## Crystals that contain tantalum: density, Fermi velocity and volume per atom

Take 6 crystals that contain tantalum. Their density, Fermi velocity and volume per atom were worked out with r2SCAN-L in VASP, and that is what the table shows.

| crystal | structure | density (g/cm³) | mean Fermi velocity (×10⁵ m/s) | volume per atom (Å³) |
|---|---|---|---|---|
| HfTaC2 | R-3m | 13.5 | 7.40 | 11.76 |
| Ta2SiGe | Cmmm | 11.8 | 7.37 | 16.31 |
| TaNbCN | R3m | 11.2 | 7.61 | 11.12 |
| TaNbC2 | R-3m | 11.0 | 7.18 | 11.25 |
| TaVC2 | R-3m | 10.5 | 4.65 | 10.17 |
| TiTaCN | Pmm2 | 9.8 | 2.56 | 10.84 |

Of all the crystals here, the density is highest for HfTaC2 (13.5 g/cm³) and lowest for TiTaCN (9.8 g/cm³). The Fermi velocity and the density go the same way on the whole, in that the higher the one, the higher the other, as a rule rather than without fail. The tendency does not hold for every pair. TaNbCN has the higher Fermi velocity (7.61 ×10⁵ m/s against 7.40 ×10⁵ m/s for HfTaC2), yet its density of 11.2 g/cm³ is lower than that of HfTaC2, at 13.5 g/cm³.